The change in volume per atom, density of states near the Fermi level and substitution energy of 7 point defects in crystals that contain tellurium were computed with the unnamed plane-wave code, using PBEsol, and are shown in the following table.

```
crystal      crystal structure                      defect  change in volume (%)  DOS within 0.4 eV of the Fermi level (states/eV per atom)  substitution energy (eV)
Bi2TeO2                 I4/mmm  Sb-doped, cell of 25 atoms                 0.709                                                        0.2                     1.375
Cd4TeS3                   R-3m  In-doped, cell of 32 atoms                 0.389                                                        0.1                    -0.104
ZrTe                   WC type   S-doped, cell of 36 atoms                -1.345                                                        0.3                    -0.892
GaInTe2                   R-3m  Pb-doped, cell of 52 atoms                 0.585                                                        0.4                     0.077
PtTeSe                      Cm  Bi-doped, cell of 27 atoms                 1.027                                                        0.4                     0.136
CoTe2                     Pnnm  Cd-doped, cell of 24 atoms                 5.094                                                        0.7                     1.241
K2Ag8Te3Se3               Pmm2  Rb-doped, cell of 32 atoms                 0.756                                                        0.3                    -0.028
```

No crystal in the table exceeds the change in volume per atom of Cd-doped CoTe2, which is 5.094 %, and none falls below that of S-doped ZrTe, which is -1.345 %. There is a tendency for the change in volume per atom to be larger when the substitution energy is higher. The tendency does not hold for Sb-doped Bi2TeO2 and Bi-doped PtTeSe. With 1.375 eV against 0.136 eV, Sb-doped Bi2TeO2 has the higher substitution energy, but with 0.709 % against 1.027 %, its change in volume per atom is smaller.